This entry records the formation energy and minimum direct gap of 10 crystals of space group P6_3 that contain oxygen. The values came from PBE calculations run in Quantum ESPRESSO. Mean atomic masses were taken from the formulas, not from the calculations.

```
crystal   formation energy (eV/atom)  minimum direct gap (eV)  mean atomic mass (u)
InI3O9                         -0.57                      3.5                    49
AlTlSiO4                       -2.48                      4.3                    46
GaI3O9                         -0.60                      3.4                    46
AlI3O9                         -0.83                      3.4                    42
LiIO3                          -0.97                      3.8                    36
CsAlSiO4                       -2.76                      4.7                    36
CsLiSO4                        -1.90                      5.5                    34
RbScSiO4                       -2.87                      4.4                    32
LiAgSO4                        -1.33                      2.8                    30
RbAlSiO4                       -2.75                      4.6                    29
```

The minimum direct gap was largest for CsLiSO4 (5.5 eV) and smallest for LiAgSO4 (2.8 eV). The table showed a tendency for the minimum direct gap to be smaller in crystals whose formation energy was higher. Against this tendency, the minimum direct gap of InI3O9 (3.5 eV) was larger than that of LiAgSO4 (2.8 eV), even though InI3O9 had the higher formation energy (-0.57 eV/atom against -1.33 eV/atom).